## Crystals of space group R32 and their density, mean nearest-neighbour distance and formation energy

Below, 13 crystals of space group R32 are listed together with their density, mean nearest-neighbour distance and formation energy. All values were computed in SIESTA with AM05.

| crystal | density (g/cm³) | mean nearest-neighbour distance (Å) | formation energy (eV/atom) |
|---|---|---|---|
| Au5Sn | 17.182 | 2.90 | -0.06 |
| W5Mo3 | 15.845 | 2.58 | 0.10 |
| Ta5Mo3 | 14.528 | 2.64 | 0.03 |
| Ru5Mo3 | 11.466 | 2.49 | 0.14 |
| Ag5Sn | 10.350 | 2.90 | -0.03 |
| Co5Mo3 | 10.069 | 2.34 | 0.08 |
| Cu5Sn | 9.370 | 2.58 | 0.03 |
| Nb5Mo3 | 9.170 | 2.64 | 0.11 |
| LiCuOs2O6 | 9.087 | 1.93 | -1.09 |
| CdSnO3 | 7.022 | 2.13 | -1.34 |
| NaLiBi2O6 | 6.746 | 2.12 | -1.02 |
| LiCuRu2O6 | 6.205 | 1.91 | -1.07 |
| YScAl2O6 | 4.802 | 1.93 | -3.38 |

Density and mean nearest-neighbour distance are positively correlated in this set: crystals whose density is higher mostly have a larger mean nearest-neighbour distance. Ru5Mo3 and Nb5Mo3 run counter to this tendency. With 11.466 g/cm³, Ru5Mo3 has a higher density than Nb5Mo3 with 9.170 g/cm³, but a smaller mean nearest-neighbour distance: 2.49 Å compared with 2.64 Å.